Below are 9 elemental crystals with their Poisson's ratio, Young's modulus and elastic constant C12, all calculated with revPBE using GPAW.

| crystal | Poisson's ratio | Young's modulus (GPa) | C12 (GPa) |
|---|---|---|---|
| Ti (fcc) | 0.343 | 100 | 92.4 |
| Au (fcc) | 0.433 | 51 | 119.2 |
| Nb (bcc) | 0.422 | 78 | 129.3 |
| W (bcc) | 0.287 | 381 | 194.5 |
| Pt (fcc) | 0.390 | 154 | 205.1 |
| Sn (diamond) | 0.250 | 51 | 24.2 |
| Si (diamond) | 0.209 | 150 | 53.8 |
| Ge (diamond) | 0.217 | 96 | 35.5 |
| Ir (fcc) | 0.235 | 537 | 222.2 |

Where the elastic constant C12 is higher, the Young's modulus tends to be higher as well. The tendency does not hold for Nb against Si. With an elastic constant C12 of 129.3 GPa against 53.8 GPa, Nb still has a Young's modulus of 78 GPa, which is lower than the 150 GPa of Si.